We ran SevenNet-0 calculations in SevenNet for 12 crystals with the rutile structure. The table shows the resulting mean nearest-neighbour distance, lattice parameter c and density. The mean atomic mass is not a calculated result. It follows from the formula.

| crystal | mean nearest-neighbour distance (Å) | c (Å) | density (g/cm³) | mean atomic mass (u) |
|---|---|---|---|---|
| PbI2 | 3.26 | 4.77 | 5.27 | 153.67 |
| PbBr2 | 3.06 | 4.59 | 5.07 | 122.34 |
| PbCl2 | 2.92 | 4.45 | 4.44 | 92.70 |
| IrSe2 | 2.47 | 3.91 | 9.32 | 116.72 |
| IrS2 | 2.31 | 3.74 | 8.08 | 85.45 |
| CaH2 | 2.24 | 3.62 | 1.48 | 14.03 |
| ZrO2 | 2.13 | 3.29 | 5.11 | 41.07 |
| HfO2 | 2.10 | 3.23 | 9.16 | 70.16 |
| FeF2 | 2.06 | 3.32 | 4.06 | 31.28 |
| CuF2 | 1.96 | 3.20 | 4.85 | 33.85 |
| VO2 | 1.94 | 2.96 | 4.42 | 27.65 |
| MnO2 | 1.92 | 2.95 | 4.94 | 28.98 |

Crystals with a higher density mostly have a higher mean atomic mass as well. Compare HfO2 (density 9.16 g/cm³, mean atomic mass 70.16 u) with PbBr2 (density 5.07 g/cm³, mean atomic mass 122.34 u). Here the crystal with the higher density has the lower mean atomic mass. The atoms of PbBr2 are heavier than those of HfO2. Even so, PbBr2 is less dense. Each atom of PbBr2 takes up 40.069 Å³, while each atom of HfO2 takes up 12.718 Å³. The larger volume per atom fully accounts for the lower density.